## Work function and density of states near the Fermi level across films with (311) faces

The table below covers 6 films with (311) faces. The work function and density of states near the Fermi level in it were calculated with PBEsol, using SIESTA. Just so it's clear, the relaxation of the structures was done earlier, with r2SCAN.

| crystal | crystal structure | film | work function (eV) | DOS within 0.2 eV of the Fermi level (states/eV per atom) |
|---|---|---|---|---|
| Pt(311) | fcc | 7.1 Å | 5.654 | 1.705 |
| GaFe3(311) | Cu3Au type | 5.4 Å | 4.105 | 0.899 |
| InPt3(311) | Cu3Au type | 7.2 Å | 4.861 | 0.849 |
| Cu3Pt(311) | Cu3Au type | 4.4 Å | 4.912 | 0.382 |
| NiSi2(311) | fluorite | 9.8 Å | 4.867 | 0.286 |
| Al2Pt(311) | antifluorite | 7.1 Å | 4.277 | 0.528 |

If you try to match density of states near the Fermi level against work function, nothing systematic comes out here. Among these crystals, Pt(311) has the highest density of states near the Fermi level, 1.705 states/eV per atom, while NiSi2(311) has the lowest, 0.286 states/eV per atom.